### Table of shear modulus, lattice parameter a, elastic constant C11 and bulk modulus for crystals of space group P4/nmm that contain antimony

Listed below are the shear modulus, lattice parameter a, elastic constant C11 and bulk modulus of 6 crystals of space group P4/nmm that contain antimony, each computed at the r2SCAN level with the unnamed plane-wave code.

```
crystal  shear modulus (GPa)   a (Å)  C11 (GPa)  bulk modulus (GPa)
ThSb2                     35  4.4132        130               77.38
ThSbTe                    36  4.4490        108               72.86
LaAuSb2                   26  4.4477        120               71.12
LaZnSbO                   16  4.2279        149               65.98
LiMgSb                    28  4.2407         88               42.67
NaMgSb                    18  4.6417         69               29.46
```

When the crystals were compared pairwise, the one with the higher elastic constant C11 usually had the smaller lattice parameter a. An exception was LaAuSb2, whose elastic constant C11 of 120 GPa exceeded the 88 GPa of LiMgSb, while its lattice parameter a of 4.4477 Å was larger than the 4.2407 Å of LiMgSb. The lattice parameter a was largest for NaMgSb (4.6417 Å) and smallest for LaZnSbO (4.2279 Å).